**Computed net spin moment per atom, surface energy and density of states near the Fermi level of films with (100) faces**

The net spin moment per atom, surface energy and density of states near the Fermi level of 14 films with (100) faces were calculated with PBE in GPAW 26.7.0 and are gathered in the table that follows.

| crystal | crystal structure | film | net moment per atom (μB) | surface energy (J/m²) | DOS within 0.2 eV of the Fermi level (states/eV per atom) |
|---|---|---|---|---|---|
| Ni3Cu(100) | I4/mmm | 5.3 Å | 0.49 | 2.083 | 1.53 |
| Ni5Ag2(100) | C2/m | 10.2 Å | 0.44 | 1.597 | 1.32 |
| CoCu(100) | C2/m | 20.6 Å | 0.83 | 1.652 | 0.95 |
| ZrTiCoSi2(100) | I-4m2 | 5.7 Å | 0.21 | 1.811 | 0.84 |
| TaMn(100) | Cmmm | 8.0 Å | 0.88 | 2.296 | 0.76 |
| Mn2Al5(100) | P4/mbm | 4.4 Å | 0.75 | 1.622 | 0.72 |
| BaCoCuAs2(100) | I-4m2 | 8.3 Å | 0.17 | 0.599 | 0.69 |
| MnGeSn(100) | P4/nmm | 10.8 Å | 0.93 | 0.638 | 0.68 |
| Mn2SiGe(100) | P2_1 | 9.3 Å | 0.84 | 1.490 | 0.62 |
| PtRuO4(100) | Cmmm | 6.4 Å | 0.16 | 1.127 | 0.60 |
| Al2CoNi(100) | I4/mmm | 8.1 Å | 0.03 | 1.719 | 0.59 |
| BaCoNiAs2(100) | I-4m2 | 6.1 Å | 0.00 | 0.790 | 0.56 |
| TiNbO4(100) | I-4m2 | 3.9 Å | 0.00 | 0.487 | 0.44 |
| TiVO4(100) | I-4m2 | 5.7 Å | 0.14 | 0.495 | 0.25 |

- Sorting the table by density of states near the Fermi level shows the surface energy changing in the same direction in most cases, if not in all.
- Among the crystals that break the pattern are BaCoCuAs2(100) and Al2CoNi(100), where a higher density of states near the Fermi level for BaCoCuAs2(100) (0.69 states/eV per atom against 0.59 states/eV per atom) goes with a lower surface energy (0.599 J/m² against 1.719 J/m²).
- The 3 crystals that contain oxygen have a mean density of states near the Fermi level of 0.43 states/eV per atom, while the remaining ones average 0.84 states/eV per atom.
- The highest density of states near the Fermi level in the set belongs to Ni3Cu(100) (1.53 states/eV per atom), and the lowest belongs to TiVO4(100) (0.25 states/eV per atom).